The Fermi velocity and density of states near the Fermi level of crystals of two elements

Using rSCAN in VASP 6.6.1, we calculated the Fermi velocity and density of states near the Fermi level of 17 crystals of two elements, and the results are collected in the table below. Each structure had first been relaxed with PBE, a separate method from that used for the calculations themselves. The figure for mean atomic mass is no product of the calculations: the formula fixes it.

```
crystal,structure,mean Fermi velocity (×10⁵ m/s),DOS within 0.2 eV of the Fermi level (states/eV per atom),mean atomic mass (u)
VNi2,I4/mmm,2.70,0.65,56
TaNi2,I4/mmm,4.46,0.40,99
FeNi,C2/m,3.35,0.80,57
Ti2N,R-3m,3.03,0.81,37
TiN,rock salt,7.18,0.42,31
Ni2W,I4/mmm,1.82,0.59,100
TiRu,CsCl type,7.33,0.23,74
W2Mo,Fmmm,7.55,0.47,155
FeNi,R-3m,3.60,0.91,57
InCu,P4/mmm,11.57,0.34,89
NbN,rock salt,8.78,0.44,53
PtBi2,CdI2 type,8.61,0.60,204
MnZn3,Cu3Au type,6.71,0.48,63
IrSn,NiAs type,8.07,0.38,155
In2Au,R3m,11.12,0.42,142
InSb,Pmmn,11.27,0.41,118
MnNi3,Cu3Au type,4.59,0.50,58
```

Where the density of states near the Fermi level is higher, the Fermi velocity is usually lower. The comparison of PtBi2 with TaNi2 goes against the trend. With 0.60 states/eV per atom to 0.40 states/eV per atom, PtBi2 has the higher density of states near the Fermi level, but with 8.61 ×10⁵ m/s to 4.46 ×10⁵ m/s, its Fermi velocity is the higher of the two.